Crystals of the CsCl type: lattice parameter a and density

Here we have calculated the lattice parameter a and density for 8 crystals of the CsCl type, using LDA as the method and VASP as the program, and collected the results in a table. We should keep in mind that the mean atomic mass is fixed by the formula and is therefore not a calculated result.

```
crystal  mean atomic mass (u)   a (Å)  density (g/cm³)
LiF                     12.97  2.4579              2.9
NaF                     20.99  2.7346              3.4
ScCo                    51.94  3.0355              6.2
KF                      29.05  3.0863              3.3
HfGe                   125.56  3.2755             11.9
NaAl                    24.99  3.5174              1.9
CsH                     66.96  3.6503              4.6
YIn                    101.86  3.6732              6.8
```

There is a clear trend between the lattice parameter a and the mean atomic mass. On the whole, the crystals with a larger lattice parameter a also show a higher mean atomic mass. We should not expect the rule to hold for every pair. For NaAl and ScCo, the lattice parameter a values are 3.5174 Å and 3.0355 Å, so NaAl has the larger one, but the mean atomic mass values are 24.99 u and 51.94 u, and the mean atomic mass of NaAl is lower. If we separate the crystals that contain fluorine from the others, we find a mean lattice parameter a of 2.7596 Å for these 3 and 3.4304 Å for the remaining ones. Of all the crystals listed, YIn has the largest lattice parameter a (3.6732 Å) and LiF the smallest (2.4579 Å).